# Tin vacancies in crystals that contain sulfur: maximum gap near the Fermi level and defect formation energy

The table lists the maximum gap near the Fermi level and defect formation energy of 6 tin vacancies in crystals that contain sulfur, calculated with PBE in GPAW 26.7.0.

| crystal | crystal structure | defect | max. gap near the Fermi level (eV) | defect formation energy (eV) |
|---|---|---|---|---|
| HfSn2Se2S4 | – | Sn vacancy (next to 3 S and 3 Se), sheet, cell of 26 atoms | 0.493 | 2.31 |
| PbSnS2 | R-3m | Sn vacancy, cell of 27 atoms | 0.261 | 1.23 |
| Sn4Pb2Se3S3 | Pm | Sn vacancy (site 1 of 4), cell of 23 atoms | 0.298 | 1.06 |
| GeSn2Te2S | P3m1 | Sn vacancy (3-fold site), cell of 23 atoms | 0.422 | 0.65 |
| SnPbTeS | R3m | Sn vacancy, cell of 27 atoms | 0.482 | 1.33 |
| ZrSn3S8 | R-3m | Sn vacancy, cell of 23 atoms | 0.860 | 2.07 |

Sorted by defect formation energy, the crystals fall roughly into the same order by maximum gap near the Fermi level. A higher defect formation energy usually comes with a larger maximum gap near the Fermi level. Compare the Sn vacancy in PbSnS2 (defect formation energy 1.23 eV, maximum gap near the Fermi level 0.261 eV) with the Sn vacancy in GeSn2Te2S (defect formation energy 0.65 eV, maximum gap near the Fermi level 0.422 eV). The defect formation energy is higher for the Sn vacancy in PbSnS2, but the maximum gap near the Fermi level is smaller, contrary to the tendency. The maximum gap near the Fermi level ranges from 0.261 eV for the Sn vacancy in PbSnS2 to 0.860 eV for the Sn vacancy in ZrSn3S8.